This file holds volume per atom and density for 14 elemental crystals. The values come from PBEsol calculations run in VASP 6.6.1.

| crystal | volume per atom (Å³) | density (g/cm³) |
|---|---|---|
| K (P2_1/m) | 73.8 | 0.88 |
| Sr (R-3m) | 50.5 | 2.88 |
| Na (Fmmm) | 36.3 | 1.05 |
| Y (Fmmm) | 31.8 | 4.64 |
| Pb (I4_1/amd) | 31.2 | 11.04 |
| In (P3_121) | 26.5 | 7.19 |
| Hf (Pm-3m) | 23.7 | 12.50 |
| Sc (hcp) | 23.6 | 3.16 |
| Se (I4_1/amd) | 21.6 | 6.08 |
| Ge (R3) | 20.9 | 5.78 |
| Nb (I4_1/amd) | 18.4 | 8.37 |
| Ta (Pm-3n) | 18.2 | 16.48 |
| Ti (Pm-3n) | 16.7 | 4.76 |
| W (Fmmm) | 15.7 | 19.49 |

K has the largest volume per atom in the table, 73.8 Å³. W has the smallest volume per atom, 15.7 Å³. Sorting by density roughly reverses the order by volume per atom. Crystals with a higher density mostly have a smaller volume per atom.

Hf is an exception. Its density is higher than that of Ti (12.50 g/cm³ against 4.76 g/cm³). Yet its volume per atom is larger: 23.7 Å³ against 16.7 Å³. The atoms of Hf take up more room than those of Ti. Yet Hf is the denser one. The reason is mass. The mean atomic mass of Hf is 178.5 u, against 47.9 u for Ti.